Listed here are 14 crystals of three elements with their elastic constant C12, maximum zone-centre phonon frequency without LO shift, density and elastic constant C13, calculated at the PET-OMat-S level using UPET.

| crystal | C12 (GPa) | max. phonon at Γ, no LO shift (cm⁻¹) | density (g/cm³) | C13 (GPa) |
|---|---|---|---|---|
| NaAgSe (P4/nmm) | 14.24 | 157.33 | 5.190 | 25 |
| ScPb3B3 (R3m) | 53.01 | 972.92 | 7.119 | 19 |
| ScAuP (P-62m) | 104.69 | 272.57 | 8.672 | 86 |
| ScReC2 (P6_3/mmc) | 176.10 | 773.23 | 9.762 | 142 |
| Si4GeC5 (R3m) | 95.30 | 903.81 | 3.763 | 49 |
| MgHfSe3 (R-3) | 45.82 | 228.11 | 6.006 | 40 |
| Al4GaIr5 (P4/mmm) | 178.60 | 403.52 | 13.686 | 186 |
| Zr5CN4 (I4/m) | 134.78 | 561.40 | 7.062 | 112 |
| Al3Ru3W2 (P-6m2) | 146.67 | 376.65 | 10.632 | 175 |
| Mn3NiAs (P4/mmm) | -1.93 | 441.57 | 5.648 | 17 |
| ZrTiGe (P4/nmm) | 143.53 | 269.48 | 6.270 | 59 |
| Hg2TeS (P-4m2) | 22.49 | 193.70 | 7.328 | 35 |
| NbRuB (P-62m) | 153.87 | 553.51 | 9.109 | 226 |
| Ta3V3N4 (P4mm) | 255.89 | 661.16 | 11.207 | 174 |

As a tendency, the density and the elastic constant C12 rise together: the crystals whose density is higher are mostly those whose elastic constant C12 is higher. Compared with Si4GeC5, Hg2TeS has a higher density, 7.328 g/cm³ against 3.763 g/cm³. Its elastic constant C12, however, is lower: 22.49 GPa for Hg2TeS and 95.30 GPa for Si4GeC5. Another case I found runs against the trend as well. For ScPb3B3 the density is 7.119 g/cm³ and for ZrTiGe it is 6.270 g/cm³, so ScPb3B3 has the higher density. Even so, the elastic constant C12 of ScPb3B3, 53.01 GPa, is lower than that of ZrTiGe, 143.53 GPa.